**Crystals that contain carbon: transverse speed of sound, elastic constant C12 and density**

For 12 crystals that contain carbon, the transverse speed of sound, elastic constant C12 and density were calculated with r2SCAN. The calculations were done in GPAW. The table shows the results.

| crystal | transverse speed of sound (km/s) | C12 (GPa) | density (g/cm³) |
|---|---|---|---|
| CdNi3C (Pm-3m) | 2.73 | 139 | 8.896 |
| ZnNi3C (Pm-3m) | 2.83 | 132 | 8.057 |
| InC (rock salt) | 2.89 | 92 | 7.686 |
| TiC (zinc blende) | 3.50 | 156 | 3.783 |
| SnC (zinc blende) | 3.72 | 97 | 6.789 |
| Hf3TaC4 (Pm-3m) | 4.01 | 125 | 13.091 |
| ZrC (rock salt) | 5.13 | 108 | 6.574 |
| GeC (zinc blende) | 5.25 | 117 | 5.877 |
| Si7C (P-43m) | 5.72 | 70 | 2.495 |
| TiC (rock salt) | 6.31 | 129 | 4.891 |
| SiC (P-6m2) | 7.52 | 89 | 3.028 |
| SiC (zinc blende) | 7.93 | 133 | 3.205 |

- Of all crystals in the table, SiC (zinc blende) has the highest transverse speed of sound, at 7.93 km/s. CdNi3C has the lowest transverse speed of sound, at 2.73 km/s.
- Crystals with a higher density tend to have a lower transverse speed of sound. This is a general trend and not a strict rule.
- One exception can be seen when Hf3TaC4 is compared with InC. Hf3TaC4 has the higher density, 13.091 g/cm³ against 7.686 g/cm³. But its transverse speed of sound is higher, 4.01 km/s against 2.89 km/s.
- Of the crystals in the table, 3 contain silicon. Their mean transverse speed of sound is 7.06 km/s. The mean transverse speed of sound of all others is 4.04 km/s.
- The series SiC (zinc blende) 7.93 km/s, GeC 5.25 km/s, SnC 3.72 km/s follows one group of the periodic table downward. The transverse speed of sound becomes smaller at every step.